## Crystals that contain ruthenium: densities of states near the Fermi level

Here we collect the densities of states near the Fermi level of 16 crystals that contain ruthenium. The values come from calculations with PBE, run in FLEUR. The formula alone gives the mean atomic mass. No calculation is needed for it.

```
crystal,structure,DOS within 0.2 eV of the Fermi level (states/eV per atom),mean atomic mass (u)
Co7Ru,Cmm2,1.229,64.2
PtIrRu3Si5,P4mm,0.376,83.1
VRuSi,P-62m,1.111,60.0
Ru4WMo3,P-6m2,0.903,109.5
NiRhRu,P3m1,1.507,87.6
ScRu,CsCl type,0.955,73.0
Nb2Ru3,R-3m,1.147,97.8
TiAl2Ru2W,Imm2,1.225,81.3
TiNbRu2,P4/mmm,0.794,85.7
NiCuRu,I4mm,1.276,74.4
TaNb2Ru3,P4/mmm,1.027,111.7
Co3Ru,P-6m2,1.189,69.5
CoNi2RuB4,Pm,0.404,40.1
TiNb3Ru5W,Pm,0.659,101.6
RuGe,NiAs type,0.612,86.8
Co2RhRu,Cm,1.290,80.5
```

We find no clear link between the mean atomic mass and the density of states near the Fermi level here. Of all crystals here, NiRhRu has the highest density of states near the Fermi level, with 1.507 states/eV per atom. At the other end is PtIrRu3Si5, with 0.376 states/eV per atom. Compare NiRhRu and RuGe. Their mean atomic mass is almost equal, at 87.6 u and 86.8 u. Their density of states near the Fermi level differs, at 1.507 states/eV per atom and 0.612 states/eV per atom.